This table holds calculated formation energy and band gap for 9 crystals that contain scandium. The method was PBEsol, and the program was ABINIT 10.8.3. Mean atomic mass comes from the formula, not from the calculations.

| crystal | structure | formation energy (eV/atom) | mean atomic mass (u) | band gap (eV) |
|---|---|---|---|---|
| LiScO2 | Pnma | −3.012 | 21 | 4.32 |
| ScGaP2O8 | P-4 | −2.521 | 25 | 5.05 |
| YScP2O8 | I-4m2 | −3.054 | 27 | 4.39 |
| ScAl2InN4 | P4mm | −1.048 | 34 | 0.55 |
| Sc3Al | Cu3Au type | −0.263 | 40 | 0.00 |
| ScAgO2 | R-3m | −2.330 | 46 | 2.18 |
| ScTaO4 | Pc | −3.274 | 48 | 2.99 |
| LuScO3 | P2_1/m | −3.540 | 54 | 3.74 |
| ScHf2N3 | Immm | −2.073 | 74 | 0.00 |

- A larger band gap usually goes with a lower formation energy in this table.
- Not all pairs follow the trend. ScGaP2O8 has a larger band gap than ScTaO4 (5.05 eV vs. 2.99 eV). Its formation energy is higher, though: −2.521 eV/atom vs. −3.274 eV/atom.
- Likewise, YScP2O8 does not follow the tendency when set against LuScO3. Its band gap is 4.39 eV, while LuScO3 has 3.74 eV. So YScP2O8 has the larger band gap. Its formation energy of −3.054 eV/atom is still higher than the −3.540 eV/atom of LuScO3.

Calculations of this kind do not show whether all of these crystals can be made. Some of them exist only on paper.